Computed distance to the site's neighbours and density of states near the Fermi level of point defects in crystals that contain titanium

Below you will find 15 point defects in crystals that contain titanium with their distance to the site's neighbours and density of states near the Fermi level, all of them computed with r2SCAN+D3(BJ) in the unnamed plane-wave code.

| crystal | crystal structure | defect | mean distance to neighbours (Å) | DOS within 0.4 eV of the Fermi level (states/eV per atom) |
|---|---|---|---|---|
| Hf2Ti3CN4 | R-3m | 25% B | 2.28 | 0.34 |
| HfTiN2 | C2 | 11.1% Bi | 2.33 | 0.40 |
| TiS | WC type | P-doped, cell of 54 atoms | 2.46 | 0.32 |
| TiNbB2 | Amm2 | Zr-doped, cell of 28 atoms | 2.46 | 0.37 |
| TiTaMo2S8 | Pmm2 | Cl-doped, cell of 48 atoms | 2.50 | 0.42 |
| TiMo3Te2Se6 | Imm2 | As-doped, cell of 24 atoms | 2.51 | 0.54 |
| TiNb2PtS8 | P3m1 | Hf-doped, cell of 48 atoms | 2.52 | 0.34 |
| Zr3TiTe7Se | P3m1 | P-doped, cell of 36 atoms | 2.54 | 0.34 |
| TiRu | CsCl type | Mo-doped, cell of 32 atoms | 2.65 | 0.35 |
| TiPdMoS6 | Cm | Sb-doped, cell of 27 atoms | 2.77 | 0.27 |
| TiSiGe | Fdd2 | 25% Zr | 2.79 | 0.32 |
| TiNbAl6 | C2/m | In-doped, cell of 24 atoms | 2.86 | 0.30 |
| Ti3Ta3Cu2Ru4 | P-3m1 | 16.7% Sc | 2.89 | 0.48 |
| ZrTiSe4 | P2/m | 12.5% Bi | 2.96 | 0.39 |
| Ti | P6/mmm | Zr-doped, cell of 36 atoms | 2.99 | 1.01 |

The distance to the site's neighbours ranges from 2.28 Å for Hf2Ti3CN4 with 25% B to 2.99 Å for Zr-doped Ti. In this table, the distance to the site's neighbours and the density of states near the Fermi level are not related in any clear way.